This page collects the maximum zone-centre phonon frequency without LO shift and Poisson's ratio of 11 crystals that contain barium, as calculated with MACE-MPA-0 in MACE.

| crystal | structure | max. phonon at Γ, no LO shift (cm⁻¹) | Poisson's ratio |
|---|---|---|---|
| BaHfSe2 | R3m | 184 | 0.4622 |
| BaNb2PbO6 | Fm-3m | 588 | 0.3479 |
| BaTiSe3 | cubic perovskite | 130 | 0.3174 |
| CsBaBr3 | Pnma | 152 | 0.3087 |
| Ba2AlOsO6 | Fm-3m | 692 | 0.2934 |
| K2BaS2 | P-3m1 | 191 | 0.2835 |
| BaScSiGe | Amm2 | 246 | 0.2722 |
| Ba2TiPbO6 | P4/mmm | 643 | 0.2657 |
| Ba2CaTi3O9 | Cmm2 | 765 | 0.2557 |
| Ba2ZrSnO6 | Fm-3m | 716 | 0.2522 |
| Ba2LuTaO6 | P4/mmm | 750 | 0.2502 |

The maximum zone-centre phonon frequency without LO shift is highest for Ba2CaTi3O9 and lowest for BaTiSe3, at 765 cm⁻¹ and 130 cm⁻¹ respectively. The maximum zone-centre phonon frequency without LO shift and the Poisson's ratio run roughly against each other in this table, in that a higher maximum zone-centre phonon frequency without LO shift usually comes with a lower Poisson's ratio. One exception is BaHfSe2 against BaTiSe3: BaHfSe2 has the higher maximum zone-centre phonon frequency without LO shift (184 cm⁻¹ against 130 cm⁻¹), yet its Poisson's ratio is higher, at 0.4622 compared with 0.3174. Of the crystals in the table, 6 contain oxygen. Their mean maximum zone-centre phonon frequency without LO shift is 692 cm⁻¹, while that of the others is 181 cm⁻¹.